# Oxygen-doped crystals: maximum gap near the Fermi level, change in volume per atom and substitution energy

In the table, 9 oxygen-doped crystals are given with their maximum gap near the Fermi level, change in volume per atom and substitution energy, which were obtained from PBEsol calculations in Quantum ESPRESSO.

| crystal | crystal structure | defect | max. gap near the Fermi level (eV) | change in volume (%) | substitution energy (eV) |
|---|---|---|---|---|---|
| AlN | rock salt | O-doped, cell of 32 atoms | 4.2 | 2.0 | 1.03 |
| Al2GaN3 | I4/mmm | O-doped, cell of 30 atoms | 2.5 | 1.9 | -0.74 |
| Ge3N4 | I-43d | O-doped, cell of 28 atoms | 1.3 | 1.8 | -0.48 |
| Al2GaF9 | Cmmm | O-doped, cell of 24 atoms | 3.9 | 0.5 | 3.82 |
| SrF2 | fluorite | O-doped, cell of 24 atoms | 5.4 | 0.5 | 4.58 |
| BN | wurtzite | O-doped, −0.75% biaxial strain in the (0001) plane, cell of 36 atoms | 4.8 | 0.3 | 3.11 |
| Ba2HF3 | R3m | O-doped, cell of 24 atoms | 4.0 | -0.1 | 3.96 |
| YSc2InN4 | Pmmm | O-doped, cell of 32 atoms | 0.7 | -0.3 | -2.81 |
| Sr2NCl | R-3m | O-doped, +1% biaxial strain in the (0001) plane, cell of 28 atoms | 1.7 | -1.0 | -2.93 |

Crystals with a higher substitution energy tend to have a larger maximum gap near the Fermi level as well. An exception is found for O-doped Al2GaF9 and O-doped AlN: the substitution energy of O-doped Al2GaF9 is higher (3.82 eV against 1.03 eV), yet its maximum gap near the Fermi level is smaller (3.9 eV against 4.2 eV). The 3 crystals that contain fluorine have a mean maximum gap near the Fermi level of 4.4 eV, the others one of 2.5 eV. Of all crystals in the table, O-doped YSc2InN4 has the smallest maximum gap near the Fermi level (0.7 eV) and O-doped SrF2 the largest (5.4 eV). The energies listed are for neutral defects. Atoms removed or added are exchanged with the pure elements.